# Maximum atomic spin moment and density of crystals of space group P4/nmm

The table lists the maximum atomic spin moment and density of 9 crystals of space group P4/nmm, as calculated with PBE in the unnamed plane-wave code. Whether each of these crystals can actually be made is not shown by such calculations, and some are known only on paper.

```
crystal,max. spin moment of an atom (μB),density (g/cm³)
NaGdInHg,6.98,7.9
SmSbTe,5.50,7.3
NdSbTe,3.16,7.2
NdHS,2.94,5.9
ErCuAs2,2.59,8.4
PrSbTe,2.04,7.2
CoPt,1.91,15.7
CeMgBiSb,1.12,7.2
BaSrTiRuO6,0.56,6.2
```

No systematic connection is found between the density and the maximum atomic spin moment of the crystals listed. The density of SmSbTe (7.3 g/cm³) is nearly the same as that of CeMgBiSb (7.2 g/cm³), but the maximum atomic spin moment differs clearly: 5.50 μB against 1.12 μB. Among the crystals listed, CoPt has the highest density, at 15.7 g/cm³, and NdHS the lowest, at 5.9 g/cm³.